**Table of density of states near the Fermi level and substitution energy for indium-doped crystals**

For 17 indium-doped crystals, the density of states near the Fermi level and substitution energy were calculated with PBE, using the unnamed plane-wave code, and the results are collected in the following table.

```
crystal	crystal structure	defect	DOS within 0.4 eV of the Fermi level (states/eV per atom)	substitution energy (eV)
Si8GeC7	Pm	In-doped, cell of 32 atoms	0.016	1.01
Si2GeC	Pmm2	In-doped, cell of 32 atoms	0.159	1.23
Ge	R-3	In-doped, cell of 32 atoms	0.196	0.39
LiRh2Si2	P4/mbm	In-doped, cell of 30 atoms	0.266	1.11
NiSi2	fluorite	In-doped, cell of 24 atoms	0.286	1.07
ScHf3Al12	P4mm	In-doped, cell of 32 atoms	0.289	0.51
NiPdSi2	Pmn2_1	In-doped, cell of 32 atoms	0.295	0.72
VMnB2O6	R-3	In-doped, cell of 40 atoms	0.316	1.80
WMoTe4	–	In-doped, sheet, cell of 36 atoms	0.336	1.93
CuPdSi2Ge2	R3m	In-doped, cell of 24 atoms	0.352	-0.24
WSiC2	P6_3mc	In-doped, cell of 32 atoms	0.375	2.35
TiSi2	Fddd	In-doped, +2.4% biaxial strain in the (001) plane, cell of 36 atoms	0.400	1.56
Tl	hcp	In-doped, −1% biaxial strain in the (0001) plane, cell of 36 atoms	0.471	0.04
W2MoN3	P3m1	In-doped, cell of 48 atoms	0.639	2.51
Hf6NiSb2	P-62m	In-doped, cell of 27 atoms	0.721	1.26
Ti3Pd5	P4/mmm	In-doped, cell of 32 atoms	0.793	0.41
Ti2CdPb	Pmmm	In-doped, cell of 32 atoms	0.910	-0.23
```

Knowing the substitution energy of a crystal in this table does not allow a reliable estimate of its density of states near the Fermi level. The substitution energy is highest for In-doped W2MoN3, at 2.51 eV, and lowest for In-doped CuPdSi2Ge2, at −0.24 eV.

All defects considered are neutral. Their energies are given for atoms exchanged with the pure elements.